# Crystals of two elements: density and mean nearest-neighbour distance

The table lists density and mean nearest-neighbour distance for 16 crystals of two elements. We compute every value with SevenNet-l3i5, running SevenNet.

| crystal | structure | density (g/cm³) | mean nearest-neighbour distance (Å) |
|---|---|---|---|
| Mg3Sb2 | Pn-3m | 3.511 | 2.8964 |
| BaSn | Cmcm | 5.220 | 3.3432 |
| Ge5Sn3 | P-43m | 5.403 | 2.5610 |
| Al2Mo | I4_1/amd | 5.425 | 2.6383 |
| MoP2 | C2/m | 5.881 | 2.3939 |
| LuB6 | Pm-3m | 5.885 | 1.8141 |
| Ga2O3 | Cmcm | 6.436 | 1.9678 |
| GaIn2 | P-62m | 6.640 | 3.1207 |
| VCr3 | Fm-3m | 7.179 | 2.4957 |
| AlRh3 | P6_3/mmc | 9.852 | 2.6955 |
| Nb3Ir | Pm-3n | 11.232 | 2.6680 |
| HfH2 | fluorite | 11.329 | 2.0482 |
| Pd3Rh | Cu3Au type | 11.571 | 2.7772 |
| WC | zinc blende | 12.455 | 2.0392 |
| ZnAu3 | Cu3Au type | 15.808 | 2.8994 |
| CuIr | CsCl type | 16.120 | 2.5770 |

BaSn has the largest mean nearest-neighbour distance in the table, 3.3432 Å, and LuB6 has the smallest, 1.8141 Å. Sorting by mean nearest-neighbour distance doesn't sort the crystals by density in any clear way.